I ran 11 crystals of space group Pnnm that contain selenium through VASP at the PBEsol level. The table gives their lattice parameter c and volume per atom.

<table>
<tr><th>crystal</th><th>c (Å)</th><th>volume per atom (Å³)</th></tr>
<tr><td>FeSe2</td><td>3.5487</td><td>15.9</td></tr>
<tr><td>CoSe2</td><td>3.5856</td><td>16.4</td></tr>
<tr><td>FeHSe2</td><td>3.6138</td><td>13.6</td></tr>
<tr><td>CuSe2</td><td>3.7237</td><td>18.9</td></tr>
<tr><td>RuSe2</td><td>3.7473</td><td>18.0</td></tr>
<tr><td>OsSe2</td><td>3.8003</td><td>18.3</td></tr>
<tr><td>GaSe</td><td>3.8152</td><td>25.7</td></tr>
<tr><td>InSe</td><td>4.1340</td><td>25.5</td></tr>
<tr><td>In4Se3</td><td>4.1459</td><td>27.0</td></tr>
<tr><td>LaAuSe2</td><td>4.5681</td><td>27.3</td></tr>
<tr><td>Ba2CoSe2Cl2O6</td><td>5.3425</td><td>17.4</td></tr>
</table>

If you sort by lattice parameter c, the volume per atom mostly rises along with it. A larger lattice parameter c tends to mean a larger volume per atom. The trend breaks for Ba2CoSe2Cl2O6 and GaSe. Their lattice parameters c are 5.3425 Å and 3.8152 Å, their volumes per atom 17.4 Å³ and 25.7 Å³. So Ba2CoSe2Cl2O6 has the larger lattice parameter c but a smaller volume per atom. Compare OsSe2 and GaSe. Their lattice parameters c are close, 3.8003 Å and 3.8152 Å. Their volumes per atom, 18.3 Å³ and 25.7 Å³, are clearly apart. FeHSe2 has the smallest volume per atom here, 13.6 Å³. At the other end is LaAuSe2, with 27.3 Å³.